Elastic constant C33 and c-axis product of resistivity and mean free path of crystals that contain niobium

Below are 16 crystals that contain niobium. For each, the elastic constant C33 and c-axis product of resistivity and mean free path are given. The values come from PBEsol calculations in the unnamed code.

| crystal | C33 (GPa) | c-axis product of resistivity and mean free path (×10⁻¹⁶ Ω m²) |
|---|---|---|
| Nb2B (CdI2 type) | 330.18 | 14.22 |
| Nb2W3 (R-3m) | 366.82 | 8.03 |
| Nb2RuMo (P4/mmm) | 430.95 | 16.01 |
| NbCu (NiAs type) | 240.09 | 24.78 |
| TaNb2Ru3 (P4/mmm) | 328.03 | 8.09 |
| TaNb2MoC2 (P3m1) | 471.28 | 14.99 |
| TiTaNbN3 (I4mm) | 742.47 | 6.43 |
| TaNbMoC3 (I4mm) | 738.11 | 19.04 |
| TaNbMo (P3m1) | 259.38 | 5.73 |
| TiNb2Ru3 (P-3m1) | 348.18 | 6.62 |
| NbCo2Rh (P4/mmm) | 406.65 | 8.68 |
| NbWMo2 (P4/mmm) | 475.98 | 7.49 |
| NbMo2 (P4/mmm) | 430.94 | 7.55 |
| TaNbP2 (P4/mmm) | 442.83 | 6.22 |
| NbC (WC type) | 719.56 | 8.05 |
| Ta3NbN2 (P3m1) | 451.95 | 9.51 |

No consistent relation between the c-axis product of resistivity and mean free path and the elastic constant C33 appears in this set. Same c-axis product of resistivity and mean free path, nearly: 8.03 ×10⁻¹⁶ Ω m² for Nb2W3, 8.05 ×10⁻¹⁶ Ω m² for NbC. The elastic constant C33, however, is 366.82 GPa and 719.56 GPa. The largest c-axis product of resistivity and mean free path belongs to NbCu, at 24.78 ×10⁻¹⁶ Ω m². The smallest c-axis product of resistivity and mean free path belongs to TaNbMo, at 5.73 ×10⁻¹⁶ Ω m².